Calculations with PBEsol in GPAW 26.7.0 provided the maximum atomic spin moment, formation energy and minimum direct gap of 7 crystals that contain barium, which are listed in the table below. The mean atomic mass follows from the chemical formula, so it does not depend on the calculations.

\begin{tabular}{lrrrrr}
\hline
crystal & structure & max. spin moment of an atom (μB) & formation energy (eV/atom) & minimum direct gap (eV) & mean atomic mass (u) \\
\hline
BaFe2SnO6 & R3 & 3.651 & -1.68 & 0.5 & 46 \\
BaHfFe2O6 & R3 & 3.649 & -2.21 & 0.9 & 52 \\
BaNi2P2O8 & R-3 & 1.587 & -2.02 & 1.6 & 34 \\
BaZrFe2O6 & R3 & 3.635 & -2.21 & 0.9 & 44 \\
BaV2Ni2O8 & R-3 & 1.370 & -2.04 & 1.0 & 37 \\
BaFe2O4 & P6\_322 & 3.325 & -1.80 & 1.6 & 45 \\
BaNi2N2O8 & R-3 & 1.483 & -0.72 & 1.2 & 32 \\
\hline
\end{tabular}

Of all entries, BaFe2SnO6 shows the largest maximum atomic spin moment and BaV2Ni2O8 the smallest, with values of 3.651 μB and 1.370 μB. In general, a larger maximum atomic spin moment goes with a higher mean atomic mass, although the trend is not strict. The trend does not hold for BaFe2SnO6 and BaHfFe2O6. Although the maximum atomic spin moment of BaFe2SnO6 is larger, at 3.651 μB compared with 3.649 μB, its mean atomic mass is lower: 46 u against 52 u. The 3 crystals that contain nickel have a mean maximum atomic spin moment of 1.480 μB, while the others average 3.565 μB.